The densities of states near the Fermi level of crystals of two elements from calculation

I ran rMS-RPBEl calculations in VASP 6.6.1 for 8 crystals of two elements, and the table gives their densities of states near the Fermi level. Mean atomic masses are taken from the formulas and are not calculated results.

```
crystal,structure,mean atomic mass (u),DOS within 0.2 eV of the Fermi level (states/eV per atom)
CdTe,rock salt,120.00,0.5
CoTe2,CdI2 type,104.71,0.4
NiTe2,CdI2 type,104.63,0.5
Mo2N,P-31m,68.64,0.6
Ti3Mo2,R-3m,67.10,1.2
MoSi2,I4/mmm,50.71,0.1
TiSi,CsCl type,37.98,1.4
TiSi,Pnma,37.98,0.3
```

The highest density of states near the Fermi level in the table belongs to TiSi (CsCl type) (1.4 states/eV per atom), the lowest to MoSi2 (0.1 states/eV per atom). There is no clear trend linking the mean atomic mass to the density of states near the Fermi level in these results.